In this example, 9 crystals that contain oxygen are compared. Their minimum direct gaps were calculated with revTPSS, using VASP. A different method, r2SCAN+D3(BJ), had been used to relax the crystal structures before these calculations were made. It should be kept in mind that the mean atomic mass follows from the formula and is not a result of the calculations.

```
crystal           mean atomic mass (u)  minimum direct gap (eV)
Ag2Bi2SO3 (Imm2)                  89.2                    0.407
Na2Bi2SO3 (Imm2)                  68.0                    1.729
Li2Bi2SO3 (Imm2)                  64.0                    1.877
Bi2O3 (Fd-3m)                     93.2                    2.718
Sb2O3 (Fd-3m)                     58.3                    3.382
FeC5O5 (C2/c)                     17.8                    3.761
As2O3 (Fd-3m)                     39.6                    4.333
Mg2H2O3 (P-3m1)                   14.1                    4.388
P2O3 (Fd-3m)                      22.0                    4.450
```

When the crystals are compared in pairs, the one with the higher mean atomic mass usually has the smaller minimum direct gap. An exception to this tendency is formed by Bi2O3 and Na2Bi2SO3. The mean atomic mass of Bi2O3 is higher (93.2 u against 68.0 u), yet its minimum direct gap (2.718 eV) is larger than that of Na2Bi2SO3 (1.729 eV).